Calculated values of density of states near the Fermi level and volume per atom: crystals with the cubic perovskite structure

This entry collects density of states near the Fermi level and volume per atom for 8 crystals with the cubic perovskite structure. The values come from PBEsol calculations carried out in VASP.

| crystal | DOS within 0.2 eV of the Fermi level (states/eV per atom) | volume per atom (Å³) |
|---|---|---|
| CaCoO3 | 0.7 | 10.2 |
| CdCoO3 | 0.8 | 10.2 |
| SrFeO3 | 0.2 | 10.9 |
| CrPbO3 | 0.6 | 11.2 |
| AgMoO3 | 0.2 | 11.6 |
| LaAgO3 | 0.2 | 13.1 |
| SrInH3 | 0.3 | 14.7 |
| TlHgBr3 | 0.2 | 32.7 |

The volume per atom and the density of states near the Fermi level tend to move in opposite directions across the table. SrInH3 does not follow this pattern: its density of states near the Fermi level is higher than that of SrFeO3 (0.3 states/eV per atom against 0.2 states/eV per atom), yet its volume per atom is larger (14.7 Å³ against 10.9 Å³).